The table below lists 10 films that contain mercury with their minimum direct gap, mean nearest-neighbour distance, ionisation energy and surface energy, all calculated with r2SCAN in VASP.

| crystal | crystal structure | film | minimum direct gap (eV) | mean nearest-neighbour distance (Å) | ionisation energy (eV) | surface energy (J/m²) |
|---|---|---|---|---|---|---|
| HgSe(11-20) | wurtzite | 6.6 Å | 1.3 | 2.6197 | 5.8 | 0.17 |
| HgTe(110) | zinc blende | 13.8 Å | 0.6 | 2.7793 | 5.1 | 0.15 |
| MgBeHgS3(11-20) | P3m1 | 5.8 Å | 2.5 | 2.2347 | 6.0 | 0.34 |
| MgHg2Te3(100) | I-4m2 | 9.2 Å | 1.3 | 2.7734 | 5.4 | 0.22 |
| Zn5HgTe6(010) | Cm | 13.0 Å | 1.7 | 2.6301 | 5.3 | 0.31 |
| CdHgSeS(11-20) | R3m | 8.5 Å | 1.4 | 2.5205 | 5.9 | 0.27 |
| CdHgS2(11-20) | R3m | 8.3 Å | 1.5 | 2.4865 | 6.0 | 0.33 |
| Mg4HgTe5(100) | I-4 | 10.2 Å | 2.2 | 2.7535 | 5.8 | 0.52 |
| Hg5TeSe4(100) | I-4m2 | 8.8 Å | 0.7 | 2.6267 | 5.4 | 0.16 |
| ZnBeHgTe3(010) | Cm | 6.4 Å | 1.9 | 2.5147 | 5.4 | 0.28 |

The mean nearest-neighbour distance and the ionisation energy tend to move in opposite directions in this table. Mg4HgTe5(100) has a larger mean nearest-neighbour distance than ZnBeHgTe3(010) (2.7535 Å vs. 2.5147 Å), yet the ionisation energy of Mg4HgTe5(100) is higher: 5.8 eV vs. 5.4 eV. The mean nearest-neighbour distance ranges from 2.2347 Å for MgBeHgS3(11-20) up to 2.7793 Å for HgTe(110).